The table below lists the mean nearest-neighbour distance and surface energy of 13 films with (11-20) faces that contain phosphorus, all calculated with PET-OMat-S in UPET.

```
crystal             crystal structure    film  mean nearest-neighbour distance (Å)  surface energy (J/m²)
In4CdP4Se(11-20)                  R3m   8.4 Å                               2.5514                    0.5
Al2AsP(11-20)                     R3m  17.8 Å                               2.3929                    0.8
K4ZnP2(11-20)                    R-3m   5.6 Å                               2.7846                    0.2
InBP2(11-20)                      R3m   5.5 Å                               2.0804                    0.1
GaIn2As2P(11-20)                 P3m1   4.2 Å                               2.4813                    0.4
Ga2In3As2P3(11-20)                R3m   8.2 Å                               2.4726                    0.5
In2AsP(11-20)                    R-3m   3.9 Å                               2.5728                    0.3
HfTiSbP(11-20)                 P6_3mc   5.6 Å                               2.4833                    1.4
Ta2AsP(11-20)                   P-6m2   6.6 Å                               2.5065                    2.0
B2PN(11-20)                      P3m1   8.6 Å                               1.6321                   -0.1
AlGaIn2P4(11-20)                 P3m1  10.1 Å                               2.4285                    0.5
TaP(11-20)                    WC type  11.5 Å                               2.5121                    2.4
InHgPSe(11-20)                    R3m   8.4 Å                               2.5465                    0.3
```

Across the table, mean nearest-neighbour distances run from 1.6321 Å for B2PN(11-20) to 2.7846 Å for K4ZnP2(11-20). In this table, surface energy and mean nearest-neighbour distance show no clear relation.